## Calculated minimum optical phonon frequency and lattice parameter a for crystals of space group P3m1 that contain sulfur

Below are minimum optical phonon frequency and lattice parameter a of 13 crystals of space group P3m1 that contain sulfur. They come from PBEsol calculations run in GPAW.

| crystal | min. optical phonon at Γ (cm⁻¹) | a (Å) |
|---|---|---|
| CdHgSeS | 28.46 | 4.2278 |
| NaLiS2 | −48.93 | 4.2243 |
| CdHgS2 | 31.74 | 4.1477 |
| CdPb2SeS2 | 48.72 | 4.1040 |
| ZnCd2SeS2 | 35.59 | 4.0453 |
| MnCdS2 | 49.16 | 4.0275 |
| InCuSeS | 35.61 | 3.9938 |
| BaBeS2 | 53.75 | 3.9653 |
| Ge2SnS3 | 49.73 | 3.8470 |
| CdCuS2 | 53.04 | 3.8071 |
| LiGaS2 | 71.70 | 3.7925 |
| BeHgS2 | 59.58 | 3.7191 |
| ZnCuS2 | 70.42 | 3.6745 |

Sorting by the lattice parameter a roughly sorts the crystals by the minimum optical phonon frequency in reverse. The tendency does not hold for CdHgSeS and NaLiS2. CdHgSeS has a larger lattice parameter a (4.2278 Å vs. 4.2243 Å). Its minimum optical phonon frequency is nonetheless higher (28.46 cm⁻¹ vs. −48.93 cm⁻¹). CdHgSeS has the largest lattice parameter a in the table, at 4.2278 Å. ZnCuS2 has the smallest, at 3.6745 Å. The lattice parameter a hardly separates CdHgSeS (4.2278 Å) from NaLiS2 (4.2243 Å). The minimum optical phonon frequency does, at 28.46 cm⁻¹ and −48.93 cm⁻¹. For the 3 crystals that contain copper, the mean lattice parameter a is 3.8251 Å. For the rest it is 4.0100 Å. The table lists imaginary phonon frequencies as negative numbers. Any such value means this form of the structure is not stable. Some of these crystals exist only on paper. Calculations like these cannot show which of them can be made.